The table below lists the band gaps of 13 crystals that contain potassium, which we calculate with vdW-DF in SIESTA. Before these calculations, the crystal structures are relaxed with PBEsol. The mean atomic mass is given by the formula and is not a calculated result.

```
crystal             mean atomic mass (u)  band gap (eV)
KNaMnF4 (I4mm)                      27.6            1.3
KNaNiF4 (I4mm)                      28.1            0.8
KNaCoF4 (I4mm)                      28.1            0.0
KYCo2O6 (P4/mmm)                    34.2            0.0
KLaCo2O6 (P4/mmm)                   39.2            0.0
KNaTaNbO6 (Pmmm)                    43.2            1.9
KLaZr2O6 (P4/mmm)                   45.6            3.1
KLaNb2O6 (P4/mmm)                   46.0            0.0
K3Ta2NbO9 (P4/mmm)                  47.7            1.6
KLaSn2O6 (P4/mmm)                   51.1            1.4
KLaHf2O6 (P4/mmm)                   63.1            3.6
K4PdPt (R-3m)                       76.3            1.0
KYAg10 (P6/mmm)                    100.6            0.0
```

Comparing the mean atomic mass with the band gap, we see no consistent pattern in this table. Although KLaZr2O6 and KLaNb2O6 share almost the same mean atomic mass (45.6 u and 46.0 u), their band gap is clearly different, 3.1 eV and 0.0 eV. For the crystals that contain cobalt, 3 in number, the mean band gap is 0.0 eV, while the remaining crystals average 1.5 eV.